**Formation energy and maximum atomic spin moment for a set of crystals that contain germanium**

Listed here are 6 crystals that contain germanium together with their formation energy and maximum atomic spin moment, each calculated with PBEsol in VASP.

```
crystal              formation energy (eV/atom)  max. spin moment of an atom (μB)
Fe3GeC2 (P6_3/mmc)                         0.11                             1.319
GaCo4Ge3 (R3)                             -0.31                             0.264
Mn2AlCo4Ge (P4/nmm)                       -0.33                             2.852
ThCr2Ge2 (I4/mmm)                         -0.37                             2.498
CeCu2Ge2 (I4/mmm)                         -0.52                             0.398
LaFePdGe2 (F222)                          -0.67                             2.134
```

The formation energy ranges from -0.67 eV/atom for LaFePdGe2 to 0.11 eV/atom for Fe3GeC2. Comparing the formation energy with the maximum atomic spin moment across the table reveals no clear pattern.